## Table of films with (001) faces that contain silicon with their ionisation energy, electron affinity and minimum direct gap

I calculated the ionisation energy, electron affinity and minimum direct gap for 11 films with (001) faces that contain silicon with HSE06@PBE, using GPAW 26.7.0, and put the results in the table below. Before these calculations, the structures had been relaxed with PBEsol, which is another method.

<table>
<tr><th>crystal</th><th>crystal structure</th><th>film</th><th>ionisation energy (eV)</th><th>electron affinity (eV)</th><th>minimum direct gap (eV)</th></tr>
<tr><td>ZnSiO3(001)</td><td>C2/m</td><td>11.0 Å</td><td>9.1</td><td>4.27</td><td>4.80</td></tr>
<tr><td>Zr3Si3S4O8(001)</td><td>–</td><td>8 Å, S at the surface</td><td>6.5</td><td>4.06</td><td>2.89</td></tr>
<tr><td>SiO2(001)</td><td>P4_32_12</td><td>8.8 Å</td><td>9.5</td><td>3.92</td><td>5.57</td></tr>
<tr><td>Si(001)</td><td>C2/m</td><td>14.1 Å, H-capped</td><td>5.1</td><td>3.71</td><td>1.58</td></tr>
<tr><td>SiGe(001)</td><td>C2/c</td><td>11.1 Å, H-capped</td><td>5.1</td><td>3.39</td><td>1.74</td></tr>
<tr><td>SiGeO4(001)</td><td>P2_1/c</td><td>4.7 Å</td><td>9.6</td><td>3.33</td><td>6.27</td></tr>
<tr><td>SiGeN2O(001)</td><td>P2_1</td><td>14.4 Å</td><td>7.5</td><td>3.23</td><td>4.49</td></tr>
<tr><td>Si2Te3O10(001)</td><td>–</td><td>9 Å, Si at the surface</td><td>7.6</td><td>2.69</td><td>4.98</td></tr>
<tr><td>Al2SiO5(001)</td><td>Cmcm</td><td>9.1 Å</td><td>9.3</td><td>2.23</td><td>7.26</td></tr>
<tr><td>MgSiO3(001)</td><td>C2/c</td><td>4.9 Å</td><td>7.1</td><td>2.03</td><td>5.13</td></tr>
<tr><td>BaSiN2(001)</td><td>Cmce</td><td>11.3 Å</td><td>4.1</td><td>0.98</td><td>3.19</td></tr>
</table>

The minimum direct gap ranges from 1.58 eV for Si(001) up to 7.26 eV for Al2SiO5(001). As a rule, a larger minimum direct gap goes along with a higher ionisation energy in this table, though it doesn't hold for every pair. MgSiO3(001) doesn't fit that tendency. Its minimum direct gap is larger than that of ZnSiO3(001) (5.13 eV against 4.80 eV), yet its ionisation energy is lower (7.1 eV against 9.1 eV).